Below you'll find electronic permittivity and minimum direct gap for 9 crystals of space group C2/m. These are calculated values (PBEsol, run in Quantum ESPRESSO). The mean atomic mass is taken from the formula, not from any of the calculations.

```
crystal,electronic relative permittivity,minimum direct gap (eV),mean atomic mass (u)
Y2ScInN4,9.5,1.4,49.20
V2ZnO6,6.2,2.2,29.25
Zr2HfSiO8,4.8,2.6,43.08
MgV2O6,4.1,2.7,24.69
Li5SbO5,3.3,3.4,21.50
LiGaSiO4,3.5,3.6,24.11
Sc2Ti2O7,4.6,3.8,27.06
Na2CO3,2.4,4.0,17.66
Be3CdF8,2.5,5.2,24.29
```

The electronic permittivity ranges from 2.4 for Na2CO3 up to 9.5 for Y2ScInN4. As a rule, a higher mean atomic mass goes along with a higher electronic permittivity in this table, though it doesn't hold for every pair. A case that breaks the pattern is Zr2HfSiO8. Its mean atomic mass is higher than that of V2ZnO6 (43.08 u vs. 29.25 u), and still its electronic permittivity is lower, 4.8 against 6.2 for V2ZnO6. Keep in mind that calculations like these don't tell you whether all of these crystals can actually be made. Some of them exist only on paper.